The following table collects the maximum gap near the Fermi level, maximum atomic spin moment and distance to the site's neighbours for 17 point defects in crystals that contain chlorine. Every entry comes from a calculation with PBE in VASP 6.6.1.

| crystal | crystal structure | defect | max. gap near the Fermi level (eV) | max. spin moment of an atom (μB) | mean distance to neighbours (Å) |
|---|---|---|---|---|---|
| CsCl | CsCl type | Se-doped, cell of 32 atoms | 3.7 | 0.486 | 3.719 |
| RbClO3 | R3m | 25% Sr | 4.0 | 0.098 | 2.910 |
| TiZnCl2O2 | – | S-doped, sheet, cell of 24 atoms | 1.4 | 0.512 | 2.484 |
| FeH4Cl2O2 | C2/m | 12.5% N | 0.3 | 3.696 | 1.020 |
| NaLiCl2O8 | Amm2 | Se-doped, cell of 24 atoms | 4.3 | 0.161 | 1.669 |
| Na4AgCl5 | Immm | S-doped, cell of 30 atoms | 2.3 | 0.200 | 2.711 |
| Ca3PCl3 | Pm-3m | C-doped, cell of 28 atoms | 1.4 | 0.277 | 2.686 |
| CdSbS2Cl | Pnma | 25% Se | 1.2 | 0.465 | 2.709 |
| CsRb3ICl3 | Pm-3m | Se-doped, cell of 32 atoms | 3.6 | 0.486 | 3.434 |
| K2NaCl3 | P-3m1 | Pb-doped, cell of 24 atoms | 3.5 | 0.289 | 3.132 |
| CsKScAgCl6 | F-43m | Mg-doped, cell of 40 atoms | 3.2 | 0.248 | 2.573 |
| Zr2BrN2Cl | – | V-doped, sheet, cell of 24 atoms | 1.2 | 0.807 | 1.958 |
| CaHClO | P6_3mc | 12.5% P | 3.1 | 0.350 | 1.402 |
| CoCl2 | I-42d | Ga-doped, cell of 30 atoms | 0.8 | 2.323 | 2.244 |
| HfNCl | – | V-doped, sheet, cell of 24 atoms | 1.6 | 0.955 | 1.963 |
| CoIrCl6 | – | Mo-doped, sheet, cell of 32 atoms | 0.6 | 2.133 | 2.422 |
| Li2BrCl | P4/mmm | Mg-doped, cell of 32 atoms | 4.2 | 0.193 | 2.857 |

Now compare maximum gap near the Fermi level with maximum atomic spin moment. On the whole, the crystals with a larger maximum gap near the Fermi level are the ones whose maximum atomic spin moment is smaller. Compare Se-doped CsCl and S-doped Na4AgCl5. Se-doped CsCl has the larger maximum gap near the Fermi level, 3.7 eV against 2.3 eV. But its maximum atomic spin moment, 0.486 μB, is larger than the 0.200 μB of S-doped Na4AgCl5.

Reading down the maximum gap near the Fermi level column, Se-doped NaLiCl2O8 has the largest value at 4.3 eV, and FeH4Cl2O2 with 12.5% N has the smallest at 0.3 eV. The 3 crystals that contain caesium have a mean maximum gap near the Fermi level of 3.5 eV. For the others, the mean is 2.1 eV.